Calculated with SevenNet-l3i5 in SevenNet, the Debye temperature and volume per atom of 7 crystals that contain indium are collected in the table below.

```
crystal      structure  elastic Debye temperature (K)  volume per atom (Å³)
Sc4In3N7          C2/m                          586.7                12.218
LuAl4In3O12         R3                          568.0                10.511
YScIn2N4           P-1                          503.1                13.129
GaInN2            P3m1                          439.2                13.880
AlIn2Cu3O6       P-3m1                          380.5                12.815
Al2InAsP2         P3m1                          348.4                23.370
In3Sb2P           Pmm2                          190.7                32.975
```

The table shows a tendency for a higher Debye temperature to go along with a smaller volume per atom. Not every pair follows this. For Sc4In3N7, the Debye temperature is higher than for LuAl4In3O12 (586.7 K against 568.0 K), but the volume per atom is larger (12.218 Å³ against 10.511 Å³). Of the crystals in the table, 3 contain nitrogen. Their mean Debye temperature is 509.7 K, while the remaining ones average 371.9 K. Calculations of this kind do not show whether all of these crystals can be made, and some of them exist only on paper.